The table lists the density of states near the Fermi level and work function of 13 films that contain nitrogen, calculated with HSE06 in the unnamed plane-wave code. Structures had been relaxed with r2SCAN before these calculations.

| crystal | crystal structure | film | DOS within 0.2 eV of the Fermi level (states/eV per atom) | work function (eV) |
|---|---|---|---|---|
| Y4HfN5(110) | I4/m | 5.3 Å | 0.230 | 2.28 |
| HfTi4N4(001) | I4/m | 6.3 Å | 0.247 | 2.46 |
| YNbN2(11-20) | P6_3/mmc | 4.7 Å | 0.280 | 3.14 |
| Ba6NO3F2(010) | C2/m | 11.7 Å | 0.305 | 2.37 |
| Y4TaN5(110) | I4 | 15.8 Å | 0.315 | 2.62 |
| Zr3NbC2N2(11-20) | R-3m | 6.4 Å | 0.357 | 3.18 |
| TaMoN(101) | P4/nmm | 5.7 Å | 0.518 | 4.57 |
| Ti2N(101) | rutile | 7.7 Å | 0.522 | 2.99 |
| MgSc2N(10-10) | P6_3/mmc | 11.1 Å | 0.571 | 3.01 |
| Ti6NO2(11-20) | P-31m | 7.7 Å | 0.643 | 3.60 |
| Ta2N(11-20) | P-31m | 5.3 Å | 0.664 | 3.87 |
| Cr2N(10-10) | P-31m | 4.1 Å | 0.666 | 4.23 |
| V8N(100) | P4_2/mnm | 4.3 Å | 0.843 | 4.61 |

Of all entries, V8N(100) has the largest work function, at 4.61 eV, and Y4HfN5(110) the smallest, at 2.28 eV. As a rule, a larger work function goes with a higher density of states near the Fermi level, though not in every case.

TaMoN(101) goes against this: its work function is larger than that of Ti6NO2(11-20) (4.57 eV against 3.60 eV), yet its density of states near the Fermi level is lower (0.518 states/eV per atom against 0.643 states/eV per atom). YNbN2(11-20) has a larger work function than Y4TaN5(110) (3.14 eV against 2.62 eV), yet a lower density of states near the Fermi level (0.280 states/eV per atom against 0.315 states/eV per atom). This pair is a further exception. Mean work function: 2.68 eV for the 3 crystals that contain yttrium, 3.49 eV for the rest. The work function hardly separates TaMoN(101) (4.57 eV) from V8N(100) (4.61 eV). Their density of states near the Fermi level does: 0.518 states/eV per atom against 0.843 states/eV per atom.